## Overview of density of states near the Fermi level, Fermi velocity and volume per atom in crystals of three elements

For 8 crystals of three elements, the density of states near the Fermi level, Fermi velocity and volume per atom were calculated with r2SCAN in VASP. The results are given below.

```
crystal	DOS within 0.2 eV of the Fermi level (states/eV per atom)	mean Fermi velocity (×10⁵ m/s)	volume per atom (Å³)
La2CuAg (P4/mmm)	0.89	4.237	25.86
Zn2BiBr (R-3m)	0.27	8.470	24.83
SiGeSn2 (C222)	0.40	11.371	22.34
PdSiAs (half-Heusler)	0.50	7.207	17.70
TiAl2W (Pmmm)	0.46	4.571	15.48
CoNiPt2 (P3m1)	0.98	3.654	13.41
NbAlNi2 (Heusler)	0.59	3.418	13.13
FeNi2Pd (R3m)	0.96	3.285	12.22
```

At 25.86 Å³, the volume per atom of La2CuAg is the largest in the set. The volume per atom of FeNi2Pd, 12.22 Å³, is the smallest. The Fermi velocity mostly increases along with the volume per atom, with some exceptions. The tendency does not hold for La2CuAg and SiGeSn2. Although La2CuAg has a larger volume per atom (25.86 Å³ against 22.34 Å³), its Fermi velocity is lower (4.237 ×10⁵ m/s against 11.371 ×10⁵ m/s). Of the crystals listed, 3 contain nickel. Their mean volume per atom is 12.92 Å³, while the others average 21.24 Å³.